## Crystals of four elements: volume per atom, net spin moment per atom and band gap on the k-point mesh

The table lists the volume per atom, net spin moment per atom and band gap on the k-point mesh of 13 crystals of four elements, calculated with PBE+U in VASP. A gap below 0.1 eV counts as zero. Mean atomic mass comes from the formula, not from the calculations.

| crystal | structure | mean atomic mass (u) | volume per atom (Å³) | net moment per atom (μB) | gap on the k-point mesh (eV) |
|---|---|---|---|---|---|
| RbK2Fe2O4 | Fdd2 | 38 | 17.36 | 1.00 | 1.85 |
| VNiAuF6 | P4_2nm | 47 | 13.84 | 0.44 | 1.17 |
| CrAlCd2O5 | Ima2 | 43 | 12.04 | 0.33 | 0.60 |
| SrCaNi4O8 | Pmmn | 35 | 12.08 | 0.29 | 0.00 |
| RbCrSi3O8 | P-1 | 27 | 14.84 | 0.23 | 2.33 |
| SrCa3CrO6 | C2/c | 32 | 13.52 | 0.18 | 1.29 |
| YV3Fe4O12 | C2/m | 33 | 10.79 | 0.10 | 1.85 |
| Li4Mn3CrO8 | P-1 | 23 | 9.44 | 0.06 | 1.39 |
| K2VW5O18 | Cmmm | 51 | 14.37 | 0.04 | 0.59 |
| Sr2VCrO6 | Fm-3m | 37 | 11.87 | 0.00 | 1.26 |
| K2MnCr2O7 | P2_1 | 29 | 17.58 | 0.00 | 1.24 |
| ScFeAg2F7 | Imma | 41 | 15.02 | 0.00 | 1.28 |
| Cs2VTlO4 | P2_1/m | 73 | 24.22 | 0.00 | 3.38 |

RbK2Fe2O4 and K2MnCr2O7 have nearly the same volume per atom (17.36 Å³, 17.58 Å³) but clearly different net spin moments per atom (1.00 μB, 0.00 μB). These data show no clear trend of net spin moment per atom with volume per atom.

Some of these crystals exist only on paper, and calculations like these do not show which of them can be made.